**Crystals that contain tellurium: calculated density and volume per atom**

The values of density and volume per atom below were calculated, not measured. They cover 10 crystals that contain tellurium and were obtained with PBEsol in the unnamed plane-wave code. Unlike the other columns, the mean atomic mass follows from the formula and was not calculated.

| crystal | structure | density (g/cm³) | mean atomic mass (u) | volume per atom (Å³) |
|---|---|---|---|---|
| Cr2CuTe4 | spinel | 6.77 | 96.8 | 23.77 |
| NbTe | CsCl type | 9.44 | 110.3 | 19.39 |
| HfTeS | P3m1 | 7.29 | 112.7 | 25.67 |
| MoTe2 | Pmn2_1 | 7.83 | 117.0 | 24.81 |
| GeSb4Te4 | P-3m1 | 6.63 | 118.9 | 29.79 |
| CdTe | wurtzite | 5.83 | 120.0 | 34.23 |
| BaTe | Pmm2 | 6.11 | 132.5 | 36.02 |
| WTe | zinc blende | 9.45 | 155.7 | 27.36 |
| HgTe | P4mm | 10.06 | 164.1 | 27.09 |
| BiTe | zinc blende | 6.19 | 168.3 | 45.15 |

The largest volume per atom belongs to BiTe. The smallest belongs to NbTe. The mean atomic mass and the volume per atom tend to rise together. The tendency does not hold for HgTe and CdTe. HgTe has a higher mean atomic mass (164.1 u vs. 120.0 u). Its volume per atom is nonetheless smaller (27.09 Å³ vs. 34.23 Å³).